# Results for films with (110) faces, ionisation energy and band gap

Here are ionisation energy and band gap for 10 films with (110) faces. Every value was calculated with PBE, using CP2K. The crystal structures had been relaxed with r2SCAN before these calculations.

| crystal | crystal structure | film | ionisation energy (eV) | band gap (eV) |
|---|---|---|---|---|
| LuPO4(110) | I4_1/amd | 4.8 Å | 7.5 | 4.3 |
| InAgSe2(110) | I-42d | 10.7 Å | 5.6 | 1.0 |
| LiF(110) | rock salt | 4.3 Å | 6.8 | 5.7 |
| InAgS2(110) | I-42d | 4.2 Å | 6.1 | 2.1 |
| Rb2SiF6(110) | Fm-3m | 6.1 Å | 8.0 | 6.6 |
| LiMgAs(110) | half-Heusler | 4.4 Å | 4.7 | 1.7 |
| Ge(110) | diamond | 14.3 Å, H-capped | 4.3 | 0.5 |
| RbBr(110) | rock salt | 7.4 Å | 5.2 | 3.5 |
| AgGaS2(110) | I-42d | 4.1 Å | 6.3 | 2.6 |
| ScNiSb(110) | half-Heusler | 4.3 Å | 3.8 | 0.4 |

- By and large, the band gap is larger for crystals whose ionisation energy is higher.
- Compare InAgS2(110) with RbBr(110): InAgS2(110) has the higher ionisation energy, 6.1 eV against 5.2 eV, while its band gap of 2.1 eV is smaller than the 3.5 eV of RbBr(110).
- The highest ionisation energy in the table belongs to Rb2SiF6(110) at 8.0 eV, and the lowest to ScNiSb(110) at 3.8 eV.